For 10 films with (10-10) faces that contain nickel, the density of states near the Fermi level and work function were calculated with PBEsol using CP2K and are given below.

```json
[
  {"crystal": "Ni3SbAs2(10-10)", "crystal structure": "–", "film": "9 Å, Sb at the surface", "DOS within 0.2 eV of the Fermi level (states/eV per atom)": 0.730, "work function (eV)": 4.43},
  {"crystal": "Ni(10-10)", "crystal structure": "hcp", "film": "4.2 Å", "DOS within 0.2 eV of the Fermi level (states/eV per atom)": 1.960, "work function (eV)": 5.06},
  {"crystal": "NiAs(10-10)", "crystal structure": "–", "film": "9 Å, As at the surface", "DOS within 0.2 eV of the Fermi level (states/eV per atom)": 0.685, "work function (eV)": 4.74},
  {"crystal": "Ni3BiAs2(10-10)", "crystal structure": "–", "film": "9 Å, Bi at the surface", "DOS within 0.2 eV of the Fermi level (states/eV per atom)": 0.708, "work function (eV)": 4.11},
  {"crystal": "NiCu(10-10)", "crystal structure": "R-3m", "film": "5.0 Å", "DOS within 0.2 eV of the Fermi level (states/eV per atom)": 1.318, "work function (eV)": 4.87},
  {"crystal": "NiRu2(10-10)", "crystal structure": "–", "film": "7 Å, Ni at the surface", "DOS within 0.2 eV of the Fermi level (states/eV per atom)": 1.338, "work function (eV)": 5.01},
  {"crystal": "NiCuTeS(10-10)", "crystal structure": "–", "film": "7 Å, S at the surface", "DOS within 0.2 eV of the Fermi level (states/eV per atom)": 0.745, "work function (eV)": 5.29},
  {"crystal": "NiCuTeSe(10-10)", "crystal structure": "–", "film": "7 Å, Se at the surface", "DOS within 0.2 eV of the Fermi level (states/eV per atom)": 0.797, "work function (eV)": 5.09},
  {"crystal": "Ni3As2P(10-10)", "crystal structure": "–", "film": "9 Å, P at the surface", "DOS within 0.2 eV of the Fermi level (states/eV per atom)": 0.696, "work function (eV)": 5.23},
  {"crystal": "NiCuTe2(10-10)", "crystal structure": "–", "film": "7 Å, Te at the surface", "DOS within 0.2 eV of the Fermi level (states/eV per atom)": 0.861, "work function (eV)": 4.69}
]
```

The work function ranges from 4.11 eV for Ni3BiAs2(10-10) to 5.29 eV for NiCuTeS(10-10). Within this set, knowing the work function of a crystal says little about its density of states near the Fermi level. For Ni(10-10) and NiCuTeSe(10-10), the work function is 5.06 eV and 5.09 eV, nearly the same, whereas the density of states near the Fermi level is 1.960 states/eV per atom and 0.797 states/eV per atom.